Comparison of density and mean nearest-neighbour distance across crystals of three elements

The table below lists the density and mean nearest-neighbour distance of 13 crystals of three elements, as calculated with PET-OMAD-S in UPET. The column of mean atomic masses was derived from the formulas, not from the calculations.

```
crystal            density (g/cm³)  mean atomic mass (u)  mean nearest-neighbour distance (Å)
Sr6CaLa7 (Pm)                4.461                   110                               3.5657
GeSn2Te4 (C2/m)              6.543                   117                               2.9219
CdPbS2 (P4/mmm)              6.986                    96                               2.8320
TiAl2Ru (F-43m)              5.906                    51                               2.6460
W3Si4Ge2 (I4/mmm)           10.755                    90                               2.6052
TiSiGe (C2/c)                5.623                    50                               2.5612
AlGa2As3 (Cm)                4.749                    65                               2.4540
Co2NiSi6 (Cmmm)              5.058                    38                               2.2964
Ta2CN (Pmma)                14.963                    97                               2.1625
Ba2GeO4 (I4/mmm)             6.632                    59                               2.1506
VGaC2 (Cm)                   5.067                    36                               1.9018
GaAl3N4 (Pm)                 4.011                    26                               1.8975
TiPN3 (Amm2)                 3.149                    24                               1.7026
```

Of the crystals listed, Sr6CaLa7 has the largest mean nearest-neighbour distance (3.5657 Å), while TiPN3 has the smallest mean nearest-neighbour distance (1.7026 Å). If the crystals are compared pairwise, the one with the higher mean atomic mass mostly also has the larger mean nearest-neighbour distance. If Ta2CN is compared with TiAl2Ru, the tendency is seen to be reversed. The mean atomic mass of Ta2CN (97 u) is higher than that of TiAl2Ru (51 u), whereas its mean nearest-neighbour distance (2.1625 Å) is smaller than that of TiAl2Ru (2.6460 Å).